### Table of density of states near the Fermi level and surface energy for films that contain palladium

I ran PBE calculations in PySCF 2.15.1 for 6 films that contain palladium, and the table collects the resulting density of states near the Fermi level and surface energy.

```
crystal         crystal structure    film  DOS within 0.2 eV of the Fermi level (states/eV per atom)  surface energy (J/m²)
Pd2SiGe(100)               Pmn2_1   3.5 Å                                                      0.391                    1.0
PdSe2(010)                   Pa-3   6.3 Å                                                      0.273                    0.2
Al3Pd2(0001)                P-3m1  15.7 Å                                                      0.240                    1.5
ZnPd3(0001)              P6_3/mmc   6.8 Å                                                      1.125                    1.2
AuPdSn2(11-20)              P-3m1   4.2 Å                                                      0.378                    0.6
PdAs2(001)                   Pa-3   9.1 Å                                                      0.459                    0.8
```

Comparing the surface energy with the density of states near the Fermi level across the table, no obvious trend shows up. Of all the entries, Al3Pd2(0001) comes out with the highest surface energy (1.5 J/m²) and PdSe2(010) with the lowest (0.2 J/m²).